Calculated density of states near the Fermi level, elastic constant C44, elastic constant C33 and shear modulus are given for 13 crystals that contain niobium. The calculations were done with PBEsol in CP2K 2026.2.

| crystal | structure | DOS within 0.2 eV of the Fermi level (states/eV per atom) | C44 (GPa) | C33 (GPa) | shear modulus (GPa) |
|---|---|---|---|---|---|
| TaNbSe8 | P422 | 0.26 | 25.2 | 133.7 | 34.8 |
| TaNbS8 | P422 | 0.23 | 41.7 | 180.4 | 54.0 |
| NbRu | P4/mmm | 1.17 | 56.1 | 347.8 | 61.7 |
| TaNbPC | P-6m2 | 0.49 | 65.4 | 536.3 | 48.7 |
| NbSiAs | P4/nmm | 0.20 | 77.5 | 329.6 | 101.2 |
| TaNbRu2 | P4/mmm | 0.83 | 82.2 | 353.9 | 91.9 |
| NbSiBi | P4/nmm | 0.29 | 101.3 | 184.6 | 86.4 |
| NbSi2 | P6_222 | 0.36 | 138.7 | 467.7 | 148.5 |
| Zr2TaNbN4 | P-6m2 | 0.37 | 146.4 | 598.6 | 172.7 |
| NbGe2 | I4/mmm | 0.32 | 149.8 | 313.9 | 116.6 |
| TaNbC2 | P4/mmm | 0.33 | 198.1 | 813.7 | 248.4 |
| TaNbN2 | P-6m2 | 0.19 | 212.8 | 660.6 | 216.9 |
| NbB2 | P6/mmm | 0.33 | 230.5 | 460.3 | 214.7 |

The shear modulus and the elastic constant C44 tend to rise together. A higher shear modulus is mostly found with a higher elastic constant C44. NbSiAs is an exception. Its shear modulus is higher than that of NbSiBi (101.2 GPa against 86.4 GPa). Yet its elastic constant C44, 77.5 GPa, is lower than that of NbSiBi, 101.3 GPa. Of all entries, the elastic constant C44 of NbB2 is highest (230.5 GPa). That of TaNbSe8 is lowest (25.2 GPa).